The following table contains calculated band gaps for 14 crystals of three elements. The calculations used HSE06 as implemented in VASP. Structural relaxation preceded these calculations and was performed with PBE. The mean atomic mass is not a result of the calculations. It follows from the chemical formula.

```
crystal            band gap (eV)  mean atomic mass (u)
SrMgF4 (P4/mmm)            7.787                 31.32
TiSi2O6 (C2/c)             5.090                 22.23
Cs3TiF7 (P4/mbm)           4.877                 52.69
WPbO4 (P2_1/c)             3.624                 75.84
Be4SeS3 (P-43m)            3.600                 26.40
CsTlF3 (Fm-3m)             3.328                 78.86
AlGa4P5 (R3m)              2.314                 46.07
Sc2GaN3 (Immm)             2.006                 33.61
AlAuO2 (P6_3/mmc)          1.735                 63.99
LiNbS3 (R3c)               1.430                 39.21
AlInAs2 (R3m)              1.155                 72.91
Cd2HgTe3 (C222)            0.778                134.70
LiInTe2 (R3m)              0.649                 94.24
Ta5NbN6 (P-6)              0.000                 90.14
```

Crystals with a larger band gap generally have a lower mean atomic mass. WPbO4 and LiNbS3 are one exception. WPbO4 has the larger band gap of the two, 3.624 eV compared with 1.430 eV, while its mean atomic mass, 75.84 u, is higher than that of LiNbS3, 39.21 u.